The following table holds lattice parameter a and density of 7 crystals with the rock-salt structure that contain iodine, as computed with PBE in VASP.

| crystal | a (Å) | density (g/cm³) |
|---|---|---|
| CsI | 7.86 | 3.553 |
| RbI | 7.49 | 3.356 |
| KI | 7.19 | 2.970 |
| TlI | 7.13 | 6.081 |
| NaI | 6.53 | 3.575 |
| AgI | 6.16 | 6.684 |
| LiI | 6.02 | 4.081 |

AgI has the highest density in the table, at 6.684 g/cm³, and KI the lowest, at 2.970 g/cm³. The table shows the lattice parameter a mostly running against the density: higher density, smaller lattice parameter a. Not every pair follows the pattern. For CsI and KI, the densities are 3.553 g/cm³ and 2.970 g/cm³, so CsI has the higher density, yet the lattice parameters a are 7.86 Å and 7.19 Å, and the lattice parameter a of CsI is the larger one. The density goes up and down along the group: LiI 4.081 g/cm³, NaI 3.575 g/cm³, KI 2.970 g/cm³, RbI 3.356 g/cm³, CsI 3.553 g/cm³. Only one element differs between neighbours.